Here we turn to 7 sheets that contain rhenium. Their electron affinity and band gap, as listed in the table, come from calculations with PBEsol performed in CP2K.

```json
[
  {"crystal": "VReS4", "electron affinity (eV)": 4.276, "band gap (eV)": 1.29},
  {"crystal": "TaReSe2S2", "electron affinity (eV)": 4.137, "band gap (eV)": 1.24},
  {"crystal": "Na2ReBr6", "electron affinity (eV)": 5.033, "band gap (eV)": 1.11},
  {"crystal": "Na2ReIBr5", "electron affinity (eV)": 5.011, "band gap (eV)": 1.05},
  {"crystal": "Na2ReI3Br3", "electron affinity (eV)": 5.017, "band gap (eV)": 0.96},
  {"crystal": "Na2ReI4Br2", "electron affinity (eV)": 5.032, "band gap (eV)": 0.92},
  {"crystal": "Na2ReI6", "electron affinity (eV)": 5.046, "band gap (eV)": 0.92}
]
```

Where the electron affinity is larger, the band gap is usually smaller. A comparison of Na2ReBr6 with Na2ReI3Br3 runs the other way. With 5.033 eV against 5.017 eV, the electron affinity of Na2ReBr6 is larger, while its band gap, 1.11 eV against 0.96 eV, is larger.